### Calculated density of states near the Fermi level and work function for films with (110) faces

Here we look at 19 films with (110) faces. Their density of states near the Fermi level and work function were calculated with PBEsol in VASP and are given in the table.

| crystal | crystal structure | film | DOS within 0.2 eV of the Fermi level (states/eV per atom) | work function (eV) |
|---|---|---|---|---|
| CoCuPt2(110) | Pmmm | 8.6 Å | 1.04 | 5.3 |
| Au(110) | – | 9 Å, Au at the surface | 0.32 | 5.1 |
| Al2RhIr(110) | P4/mmm | 6.3 Å | 0.47 | 5.0 |
| AgAu5(110) | – | 8 Å, Au at the surface | 0.31 | 4.9 |
| AlPt(110) | CsCl type | 13.0 Å | 0.36 | 4.8 |
| NiRuSi2(110) | P4/mmm | 6.2 Å | 0.52 | 4.8 |
| Ta10CoRuMo8(110) | – | 9 Å, Ru at the surface | 0.80 | 4.7 |
| Re2W5(110) | C2/m | 4.3 Å | 1.00 | 4.7 |
| Co3Pt2Si(110) | – | 11 Å, Si at the surface | 1.25 | 4.6 |
| Ga2Pt(110) | antifluorite | 10.5 Å | 0.40 | 4.6 |
| MnAlCdCu(110) | P4mm | 6.0 Å | 0.73 | 4.4 |
| TiAlNi2(110) | Heusler | 4.1 Å | 1.13 | 4.4 |
| HfBeCo2(110) | – | 9 Å, Be at the surface | 0.70 | 4.3 |
| ZrAuPd(110) | – | 10 Å, Pd at the surface | 0.56 | 4.2 |
| CdSnSe2(110) | P4/mmm | 8.7 Å | 0.14 | 4.2 |
| NbC(110) | rock salt | 12.6 Å | 0.44 | 3.9 |
| LaMg2Ag4Pb(110) | – | 10 Å, Pb at the surface | 0.32 | 3.8 |
| YRh(110) | CsCl type | 19.1 Å | 0.61 | 3.6 |
| YNbPd(110) | I4mm | 11.4 Å | 1.06 | 3.6 |

The density of states near the Fermi level does not follow the work function in any obvious direction for this set. Averaged over the 4 crystals that contain platinum, the work function is 4.8 eV. For the rest it is 4.4 eV.